Density of states near the Fermi level and work function of films that contain titanium

For 12 films that contain titanium, we calculated the density of states near the Fermi level and work function. The calculations used PBE+rVV10L and were carried out in VASP. The geometries used here were relaxed in advance with PBEsol.

| crystal | crystal structure | film | DOS within 0.2 eV of the Fermi level (states/eV per atom) | work function (eV) |
|---|---|---|---|---|
| TiMoSi(001) | – | 7 Å, Mo at the surface | 0.743 | 4.81 |
| TiPdSi2(010) | Pmn2_1 | 11.4 Å | 0.582 | 4.66 |
| TiAlSi(001) | – | 7 Å, Al at the surface | 0.825 | 4.52 |
| TiSi2(001) | – | 7 Å, Si at the surface | 0.453 | 4.51 |
| HfTi2(11-20) | P-6m2 | 11.6 Å | 1.437 | 4.45 |
| TiPtSi2(010) | Pmn2_1 | 10.9 Å | 0.548 | 4.19 |
| TiIn(110) | P4/mmm | 10.5 Å | 0.995 | 4.18 |
| TiGe2(100) | Fddd | 3.7 Å | 0.675 | 4.06 |
| TiSi(010) | Cmmm | 8.3 Å | 0.839 | 3.69 |
| Ti3MoCN(010) | Imm2 | 4.2 Å | 0.837 | 3.52 |
| Ti2C(11-20) | R-3m | 4.6 Å | 1.207 | 3.37 |
| ZrTiSi2(010) | Pmn2_1 | 20.1 Å | 0.489 | 2.75 |

In this table, the density of states near the Fermi level and the work function show no clear relation. A similar density of states near the Fermi level does not guarantee a similar work function. TiAlSi(001) and Ti3MoCN(010) show this, with density of states near the Fermi level values of 0.825 states/eV per atom and 0.837 states/eV per atom but work function values of 4.52 eV and 3.52 eV. At the top of the work function scale sits TiMoSi(001), with 4.81 eV. At the bottom sits ZrTiSi2(010), with 2.75 eV.